Films that contain platinum: calculated work function and density of states near the Fermi level

For 7 films that contain platinum, work function and density of states near the Fermi level were computed using PBE in VASP, and the results are collected below.

\begin{tabular}{lrrrr}
\hline
crystal & crystal structure & film & work function (eV) & DOS within 0.2 eV of the Fermi level (states/eV per atom) \\
\hline
CuPt3(110) & Pmmm & 4.5 Å & 5.52 & 1.523 \\
PtTe(11-20) & R-3m & 5.9 Å & 4.56 & 0.615 \\
PtOsO4(010) & Cmmm & 12.9 Å & 6.25 & 0.774 \\
AuPt(10-10) & R-3m & 4.9 Å & 5.68 & 1.002 \\
AuPtSn2(11-20) & P-3m1 & 6.4 Å & 4.31 & 0.590 \\
CuPtSn2(010) & Pnnm & 3.6 Å & 4.33 & 0.448 \\
Al3NiPt(11-20) & P3m1 & 4.1 Å & 4.71 & 0.523 \\
\hline
\end{tabular}

Broadly, where the work function is larger, the density of states near the Fermi level is higher too. Compare PtOsO4(010) with CuPt3(110). The work function of PtOsO4(010) is 6.25 eV, that of CuPt3(110) 5.52 eV, and yet the density of states near the Fermi level of PtOsO4(010) (0.774 states/eV per atom) is lower than that of CuPt3(110) (1.523 states/eV per atom). Of all entries, PtOsO4(010) has the largest work function (6.25 eV) and AuPtSn2(11-20) the smallest (4.31 eV).